Each row of the table below is one of 10 crystals that contain germanium. The columns give the mean nearest-neighbour distance and effective hole mass, which we calculated with r2SCAN in VASP.

```
crystal         structure  mean nearest-neighbour distance (Å)  hole mass (mₑ)
MgGe3O7                C2                               1.7783             3.9
Si3Ge2O10            Imm2                               1.6391             2.1
ZnCd3Si2Ge2O12         P1                               1.8935             1.7
Cd2SiGeO6          P2_1/c                               1.9090             1.5
TiGeO3               Amm2                               1.8465             0.7
Ba4Ge2Te3Se4S          Pm                               2.6514             0.6
Ba3GeSe4           P4/mmm                               3.0849             0.3
Ge3PbTe4              R3m                               2.8498             0.3
Si3Ge                Pmm2                               2.3657             0.2
Si5GeSn2               Pm                               2.4090             0.1
```

The effective hole mass and the mean nearest-neighbour distance tended to move in opposite directions. Crystals whose effective hole mass was larger mostly had a mean nearest-neighbour distance that was smaller. The trend breaks for Ba3GeSe4 and Si5GeSn2. Although the effective hole mass of Ba3GeSe4 is larger (0.3 mₑ, compared with 0.1 mₑ for Si5GeSn2), the mean nearest-neighbour distance of Ba3GeSe4 is larger (3.0849 Å, compared with 2.4090 Å). The largest mean nearest-neighbour distance in the table belonged to Ba3GeSe4, with 3.0849 Å, and the smallest to Si3Ge2O10, with 1.6391 Å.